### Minimum direct gap, ionisation energy and electron affinity of films with (010) faces that contain nitrogen

This table covers 12 films with (010) faces that contain nitrogen. For each crystal it gives the minimum direct gap, ionisation energy and electron affinity. The values come from calculations with LDA, run in SIESTA 5.4.2. The geometries come from an earlier relaxation with PBEsol, a separate method.

```
crystal         crystal structure   film  minimum direct gap (eV)  ionisation energy (eV)  electron affinity (eV)
SiGeN2O(010)                   Cc  5.6 Å                      2.1                   6.554                    4.49
YScN2(010)                   C2/m  6.6 Å                      1.0                   2.971                    2.14
AlBN2(010)                     Cm  6.8 Å                      2.0                   4.849                    2.92
AlBPN(010)                     Cm  7.7 Å                      0.5                   4.606                    4.27
Si2GeN4(010)               P2_1/m  4.4 Å                      0.7                   6.109                    5.47
YScInN3(010)                 Imm2  4.7 Å                      1.6                   3.947                    2.50
AlGaInN3(010)                  Cm  9.8 Å                      1.3                   5.547                    4.20
YSc2N3(010)                  Immm  4.6 Å                      0.4                   3.131                    2.77
Sr2ZrHfN4(010)               C2/m  8.3 Å                      0.3                   2.275                    1.93
Ge2N2O(010)                Cmc2_1  5.8 Å                      1.5                   6.566                    5.04
ZnSiN2(010)                Pna2_1  9.4 Å                      2.9                   6.265                    3.52
Ga3AlN4(010)                   Cm  7.9 Å                      2.0                   6.013                    3.99
```

The minimum direct gap ranges from 0.3 eV for Sr2ZrHfN4(010) to 2.9 eV for ZnSiN2(010). Where the ionisation energy is higher, the minimum direct gap is usually larger too. Compare Si2GeN4(010) with YScInN3(010). The ionisation energy is higher for Si2GeN4(010) (6.109 eV against 3.947 eV). The minimum direct gap is smaller for Si2GeN4(010) (0.7 eV against 1.6 eV). This runs against the tendency. Si2GeN4(010) has an ionisation energy of 6.109 eV, close to the 6.013 eV of Ga3AlN4(010). Its minimum direct gap of 0.7 eV is clearly apart from the 2.0 eV of Ga3AlN4(010). Of the crystals in the table, 3 contain silicon. For these, the minimum direct gap averages 1.9 eV. For the rest, it averages 1.2 eV.